Calculated mean nearest-neighbour distance and formation energy for crystals of space group P2_1

This update covers 9 crystals of space group P2_1, with the mean nearest-neighbour distance and formation energy of each calculated with PET-OMat-S in UPET.

| crystal | mean nearest-neighbour distance (Å) | formation energy (eV/atom) |
|---|---|---|
| GaFe2N | 1.991 | 0.0823 |
| NaBiP2Se6 | 2.357 | -0.3549 |
| FePdSi2 | 2.361 | -0.4186 |
| CrMoSi2 | 2.388 | -0.2898 |
| KBiP2Se6 | 2.389 | -0.4034 |
| RbBiP2Se6 | 2.405 | -0.4098 |
| PdRuGe2 | 2.541 | -0.3206 |
| Al4AgAu2Pt | 2.576 | -0.4609 |
| Na5InSe2S2 | 2.691 | -1.0160 |

As a rough rule here, the larger the mean nearest-neighbour distance, the lower the formation energy. A case that breaks the pattern is PdRuGe2 next to FePdSi2. Its mean nearest-neighbour distance is larger, 2.541 Å compared with 2.361 Å, and still its formation energy is higher, -0.3206 eV/atom compared with -0.4186 eV/atom. At the top end of the formation energy column is GaFe2N (0.0823 eV/atom), and at the bottom end is Na5InSe2S2 (-1.0160 eV/atom). The mean formation energy is -0.5460 eV/atom among the 4 crystals that contain selenium and -0.2815 eV/atom among those that don't. Here is the formation energy along one group: NaBiP2Se6 -0.3549 eV/atom, KBiP2Se6 -0.4034 eV/atom, RbBiP2Se6 -0.4098 eV/atom. It decreases at every step.